### The transverse speed of sound, shear modulus and longitudinal speed of sound of crystals of four elements

For 8 crystals of four elements, the following table gives the transverse speed of sound, shear modulus and longitudinal speed of sound as calculated with SevenNet-0 in SevenNet 0.13.0.

```
crystal             transverse speed of sound (km/s)  shear modulus (GPa)  longitudinal speed of sound (km/s)
Hf2SiSnO8 (I-4m2)                              2.927                 61.5                                 6.2
LaCeB4C4 (P4/m)                                3.660                 73.2                                 6.7
Li2TaPO6 (R-3)                                 4.408                114.0                                 7.7
MgZnCdO3 (Cm)                                  2.557                 32.9                                 5.6
Zn4SiSnO8 (C2/m)                               3.131                 55.9                                 6.4
Ba3TiTa2O9 (P-3m1)                             3.215                 79.5                                 5.8
Cr3FeCo2O8 (R-3m)                              2.998                 44.5                                 6.7
MgCdSi2As4 (I-4)                               2.178                 19.7                                 4.5
```

As a rule of thumb, the transverse speed of sound tends to be higher where the shear modulus is higher. There are exceptions. Hf2SiSnO8 goes against this: its shear modulus is higher than that of Zn4SiSnO8 (61.5 GPa against 55.9 GPa), yet its transverse speed of sound is lower (2.927 km/s against 3.131 km/s). The shear modulus ranges from 19.7 GPa for MgCdSi2As4 up to 114.0 GPa for Li2TaPO6.